Table of bulk modulus and longitudinal speed of sound for crystals that contain indium

All values of bulk modulus and longitudinal speed of sound in this table come from MACE-MPA-0 calculations performed with MACE 0.3.16 on 6 crystals that contain indium.

| crystal | structure | bulk modulus (GPa) | longitudinal speed of sound (km/s) |
|---|---|---|---|
| Ga3In2Sb5 | R3m | 45.2 | 3.7 |
| In4Pd | Ccce | 41.5 | 2.5 |
| AlInAs2 | P-4m2 | 63.9 | 4.6 |
| AlGa2InO6 | P-3m1 | 175.3 | 6.9 |
| InAgPt2 | P4/mmm | 146.7 | 3.8 |
| Ga4InP5 | R3m | 76.1 | 5.6 |

Moving to entries with a higher longitudinal speed of sound, one usually finds that the bulk modulus is higher as well. One deviation concerns AlInAs2 and InAgPt2, where the longitudinal speed of sound is higher for AlInAs2 (4.6 km/s, compared with 3.8 km/s for InAgPt2) but the bulk modulus of AlInAs2 (63.9 GPa) is lower than that of InAgPt2 (146.7 GPa). The lowest bulk modulus is found for In4Pd (41.5 GPa), the highest bulk modulus for AlGa2InO6 (175.3 GPa).